For 11 crystals that contain oxygen we calculated band gaps with r2SCAN+D4, using VASP 6.6.1, and collected the results in the table. These calculations start from structures that had already been relaxed with r2SCAN+D3(BJ). The mean atomic mass is not a result of the calculations. It follows directly from the formula.

| crystal | structure | mean atomic mass (u) | band gap (eV) |
|---|---|---|---|
| BaTl2O2 | R-3m | 115.6 | 2.0 |
| Bi2SeO5 | Aem2 | 72.1 | 3.3 |
| ZnO | rock salt | 40.7 | 1.6 |
| CuO | P3_221 | 39.8 | 0.0 |
| AgNO2 | Imm2 | 38.5 | 1.4 |
| Ga2CdSiO6 | P-6m2 | 37.6 | 0.0 |
| ZnGa2SiO6 | P-6m2 | 32.9 | 0.0 |
| Te2H3C4NO | P-1 | 30.6 | 0.0 |
| AlClO | Pmmn | 26.1 | 6.8 |
| H3C4S2NO | P-1 | 13.2 | 1.3 |
| LiHO | P4/nmm | 8.0 | 5.0 |

Knowing the band gap of a crystal in this table tells little about its mean atomic mass.